### Computed basal-plane phonon-limited electron mobility at 300 K, band gap and c-axis phonon-limited hole mobility at 300 K of selected crystals of space group R-3m

This table lists the basal-plane phonon-limited electron mobility at 300 K, band gap and c-axis phonon-limited hole mobility at 300 K of 6 crystals of space group R-3m, calculated with r2SCAN+D3(BJ) in VASP. The mobility also draws on other calculations: HSE06 bands from VASP, and GGA electron–phonon couplings from Quantum ESPRESSO. The column of mean atomic mass is computed from composition, not from the calculations.

| crystal | basal-plane phonon-limited electron mobility at 300 K (cm²/(V s)) | band gap (eV) | mean atomic mass (u) | c-axis phonon-limited hole mobility at 300 K (cm²/(V s)) |
|---|---|---|---|---|
| BTe | 618.3 | 1.6 | 69.20 | 565.96 |
| ZnTe | 506.4 | 1.2 | 96.49 | 217.80 |
| BeTe | 196.9 | 2.2 | 68.31 | 58.93 |
| MgTe | 122.0 | 2.5 | 75.95 | 135.68 |
| AlTe | 79.1 | 1.3 | 77.29 | 413.93 |
| GaS | 67.3 | 2.0 | 50.89 | 157.45 |

The c-axis phonon-limited hole mobility at 300 K ranges from 58.93 cm²/(V s) for BeTe to 565.96 cm²/(V s) for BTe. In general, a higher c-axis phonon-limited hole mobility at 300 K is accompanied by a smaller band gap, with some exceptions. BTe and ZnTe run against the tendency: with a c-axis phonon-limited hole mobility at 300 K of 565.96 cm²/(V s) against 217.80 cm²/(V s), BTe has the higher c-axis phonon-limited hole mobility at 300 K, whereas its band gap, 1.6 eV against 1.2 eV, is larger.